### Titanium vacancies in crystals that contain sulfur: maximum shift of a host atom, outward shift of the neighbours and defect formation energy

We calculated the maximum shift of a host atom, outward shift of the neighbours and defect formation energy for 6 titanium vacancies in crystals that contain sulfur, using PET-OMat-S in UPET 0.3.1, and collected the results in the table that follows.

```
crystal    crystal structure                                             defect  max. shift of a host atom (Å)  mean outward shift of neighbours (Å)  defect formation energy (eV)
MgTiS3                    Cm         Ti vacancy (site 1 of 2), cell of 29 atoms                          2.036                                  0.04                          5.21
Ti3SeS5                    –  Ti vacancy (next to 6 S), sheet, cell of 26 atoms                          1.389                                  0.30                          5.57
BaTiAg2S4               I222                       Ti vacancy, cell of 31 atoms                          0.820                                 −0.45                          6.57
TiCrS4                  Cmmm                       Ti vacancy, cell of 23 atoms                          0.264                                  0.05                          6.10
TiSeS                      –                Ti vacancy, sheet, cell of 35 atoms                          0.124                                  0.08                          5.66
BaTi2Sb2S             P4/mmm                       Ti vacancy, cell of 23 atoms                          0.112                                 −0.10                          0.50
```

The Ti vacancy in MgTiS3 comes out with the largest maximum shift of a host atom in the table, 2.036 Å, while the Ti vacancy in BaTi2Sb2S has the smallest, 0.112 Å. As far as this table goes, the maximum shift of a host atom and the outward shift of the neighbours have no clear connection.